Formation energy and band gap of crystals of space group Pnma that contain tellurium

Listed here are 8 crystals of space group Pnma that contain tellurium with their formation energy and band gap. The values come from calculations with PBEsol, run in GPAW. The column of mean atomic masses is taken from the formulas and not from the calculations.

```
crystal  formation energy (eV/atom)  band gap (eV)  mean atomic mass (u)
BiSbTe3                     -0.1201           0.27                   143
BaHfTe3                     -1.1464           0.18                   140
NaLiTe                      -0.9837           2.34                    53
RbTlTe                      -0.6064           1.12                   139
CuBiTe2                     -0.0954           0.18                   132
ZrTe                        -0.9633           0.00                   109
K2Te3                       -0.6814           0.65                    92
LiHgTe                      -0.4485           0.00                   112
```

In this set, the mean atomic mass does not follow the band gap in any recognizable way.

Measured band gaps are usually larger than those calculated with PBEsol.